### Crystals of two elements: shortest interatomic distance and volume per atom

For 15 crystals of two elements, the shortest interatomic distance and volume per atom below were calculated with PBE in the unnamed plane-wave code. The column for mean atomic mass is derived from the formula alone.

| crystal | mean atomic mass (u) | shortest distance (Å) | volume per atom (Å³) |
|---|---|---|---|
| MoTe2 (Fm-3m) | 117.0 | 2.885 | 24.59 |
| GaSb (rock salt) | 95.7 | 2.900 | 24.37 |
| Ni3Sn4 (C2/m) | 93.0 | 2.555 | 18.34 |
| SrBr2 (anatase) | 82.5 | 3.071 | 44.15 |
| WSi2 (I4/mmm) | 80.0 | 2.605 | 13.67 |
| WSi2 (Fddd) | 80.0 | 2.593 | 13.64 |
| MoS2 (fluorite) | 53.4 | 2.576 | 17.54 |
| SrCl2 (fluorite) | 52.8 | 3.049 | 29.09 |
| NbSi2 (P6_222) | 49.7 | 2.575 | 14.74 |
| MnSi (P2_13) | 41.5 | 2.279 | 11.53 |
| Cr2C (P4/nmm) | 38.7 | 2.046 | 9.20 |
| VSi2 (P6_222) | 35.7 | 2.482 | 12.77 |
| KF (NiAs type) | 29.0 | 2.717 | 19.97 |
| Mg2C (Pn-3m) | 20.2 | 2.095 | 18.89 |
| SiO2 (P4_12_12) | 20.0 | 1.625 | 15.28 |

- Shortest interatomic distance and volume per atom mostly rise together here.
- WSi2 (Fddd) runs against this: its shortest interatomic distance is larger than that of Mg2C (2.593 Å against 2.095 Å), but its volume per atom is smaller (13.64 Å³ against 18.89 Å³).
- For SrBr2 and SrCl2, the shortest interatomic distance is close (3.071 Å, 3.049 Å), while the volume per atom is not (44.15 Å³, 29.09 Å³).
- The shortest interatomic distance ranges from 1.625 Å for SiO2 to 3.071 Å for SrBr2.